# Films with (11-20) faces, electron affinity, band gap and ionisation energy

The table lists electron affinity, band gap and ionisation energy for 9 films with (11-20) faces, all computed with PBEsol in Quantum ESPRESSO 7.5. Geometries come from an earlier relaxation with PBE.

| crystal | crystal structure | film | electron affinity (eV) | band gap (eV) | ionisation energy (eV) |
|---|---|---|---|---|---|
| Si3Sn(11-20) | R3m | 8.1 Å, H-capped | 3.581 | 1.1 | 4.670 |
| Li2ZnCdP2(11-20) | R3m | 8.4 Å | 3.203 | 1.0 | 4.239 |
| BaSrF4(11-20) | R-3m | 8.6 Å | 0.944 | 5.5 | 6.490 |
| GaInAsP(11-20) | P3m1 | 4.1 Å | 3.726 | 1.8 | 5.576 |
| Al2PN(11-20) | P3m1 | 5.2 Å | 4.051 | 1.4 | 5.410 |
| AlBN2(11-20) | P3m1 | 7.1 Å | 2.915 | 2.1 | 5.017 |
| Al3B3SbN5(11-20) | – | 9 Å, Sb at the surface | 3.734 | 1.0 | 4.780 |
| CdHgS2(11-20) | R3m | 4.2 Å | 4.267 | 1.6 | 5.828 |
| SnPbTeSe(11-20) | R3m | 8.9 Å | 3.894 | 0.8 | 4.715 |

A larger band gap usually goes with a higher ionisation energy. AlBN2(11-20) breaks the pattern relative to CdHgS2(11-20), with a larger band gap (2.1 eV vs 1.6 eV) but a lower ionisation energy (5.017 eV vs 5.828 eV). The largest band gap belongs to BaSrF4(11-20) (5.5 eV) and the smallest to SnPbTeSe(11-20) (0.8 eV).